## The defect formation energy and gap between filled and empty levels of point defects in crystals that contain tin

The table below lists the defect formation energy and gap between filled and empty levels of 9 point defects in crystals that contain tin, all calculated with PBEsol in VASP.

```
crystal,crystal structure,defect,defect formation energy (eV),gap between filled and empty levels (eV)
HfSnO4,Cmmm,"Hf-on-Sn antisite, cell of 24 atoms",-5.42,2.50
SnSiO4,Cmmm,"Si-on-Sn antisite, cell of 24 atoms",-2.67,1.98
SiSn3O8,Cmmm,"O vacancy (next to 1 Si), cell of 23 atoms",4.00,1.96
Ba2TiSnO6,Fm-3m,"O vacancy, cell of 29 atoms",3.88,1.82
Sn2Pb5Se3S4,Imm2,"Pb interstitial, cell of 29 atoms",2.28,0.16
HfSi2Ge2SnN8,P1,"Si vacancy (site 2 of 2), cell of 27 atoms",9.33,0.07
Si3Sn,P-3m1,"Si-on-Sn antisite, cell of 32 atoms",-0.57,0.04
Ge3Sn,P3m1,"Ge-on-Sn antisite (site 2 of 2), cell of 32 atoms",-0.14,0.00
SnPb4TeSe4,R3m,"Sn-on-Se antisite (site 4 of 4), cell of 30 atoms",2.12,0.00
```

Whatever the gap between filled and empty levels, the defect formation energy seems to go its own way in this table. No crystal in the table exceeds the defect formation energy of the Si vacancy in HfSi2Ge2SnN8, at 9.33 eV, and none falls below that of the Hf-on-Sn antisite in HfSnO4, at -5.42 eV. A similar gap between filled and empty levels does not guarantee a similar defect formation energy. The Si-on-Sn antisite in SnSiO4 and the O vacancy in SiSn3O8 are close in gap between filled and empty levels (1.98 eV and 1.96 eV) yet differ clearly in defect formation energy (-2.67 eV and 4.00 eV). Defect energies here describe neutral defects, where atoms are exchanged with the pure elements.